### Films that contain gallium: calculated work function and density of states near the Fermi level

For each of the 18 films that contain gallium below, the work function and density of states near the Fermi level were calculated with PBEsol, using Quantum ESPRESSO.

| crystal | crystal structure | film | work function (eV) | DOS within 0.2 eV of the Fermi level (states/eV per atom) |
|---|---|---|---|---|
| Li3GaIn(11-20) | R3m | 4.5 Å | 3.5 | 0.346 |
| Li2GaPd(110) | F-43m | 6.4 Å | 3.6 | 0.501 |
| Ta2GaC(11-20) | P6_3/mmc | 6.2 Å | 3.9 | 0.569 |
| Ti3AlGaSn(100) | – | 8 Å, Sn at the surface | 4.1 | 0.986 |
| ScTaGa2As2(110) | F222 | 4.4 Å | 4.2 | 0.451 |
| Hf2GaSi(100) | Pmn2_1 | 5.6 Å | 4.2 | 0.745 |
| LaGaSb2(110) | C222_1 | 12.8 Å | 4.4 | 0.419 |
| V2Ga5(100) | P4/mbm | 8.9 Å | 4.4 | 0.830 |
| GaFe2N(100) | P2_1 | 4.1 Å | 4.4 | 0.704 |
| Ti2Al3Ga3(100) | – | 8 Å, Al at the surface | 4.4 | 0.740 |
| Ti2Ga3Si3(100) | – | 8 Å, Si at the surface | 4.5 | 0.455 |
| Nb3GaSi3As2(100) | – | 10 Å, Ga at the surface | 4.5 | 0.758 |
| GaNi2Sb(100) | Pmn2_1 | 3.6 Å | 4.5 | 0.805 |
| MnGaCo2(110) | Heusler | 4.0 Å | 4.6 | 1.232 |
| AlGa2Co4Sn(110) | – | 8 Å, Sn at the surface | 4.6 | 0.556 |
| AlGaCu(110) | – | 8 Å, Al at the surface | 4.7 | 0.484 |
| Ga2RhRu(110) | Heusler | 6.3 Å | 4.8 | 0.707 |
| GaAlP2(001) | Pmmn | 21.6 Å | 5.0 | 0.392 |

Within this set, the density of states near the Fermi level and the work function vary largely independently of each other. The density of states near the Fermi level ranges from 0.346 states/eV per atom for Li3GaIn(11-20) to 1.232 states/eV per atom for MnGaCo2(110).